All entries are calculated values: the mean nearest-neighbour distance and surface energy of 7 films that contain lithium, computed with AM05 using SIESTA.

| crystal | crystal structure | film | mean nearest-neighbour distance (Å) | surface energy (J/m²) |
|---|---|---|---|---|
| RbLi4La(11-20) | P6/mmm | 7.8 Å | 3.204 | 0.4 |
| LiSc(110) | P4/mmm | 12.5 Å | 2.953 | 1.0 |
| Li3In2(10-11) | R-3m | 3.9 Å | 2.915 | 0.8 |
| Li2ClF(110) | P4/mmm | 16.5 Å | 2.127 | -0.2 |
| LiVO2(11-20) | R-3m | 8.3 Å | 1.934 | 1.2 |
| LiTaO3(11-20) | R-3 | 5.3 Å | 1.903 | 0.7 |
| Li3Ag(110) | Fm-3m | 4.5 Å | 2.753 | 0.7 |

The highest surface energy in the table belongs to LiVO2(11-20) (1.2 J/m²), the lowest surface energy to Li2ClF(110) (-0.2 J/m²). Within this set, the surface energy gives no useful indication of the mean nearest-neighbour distance.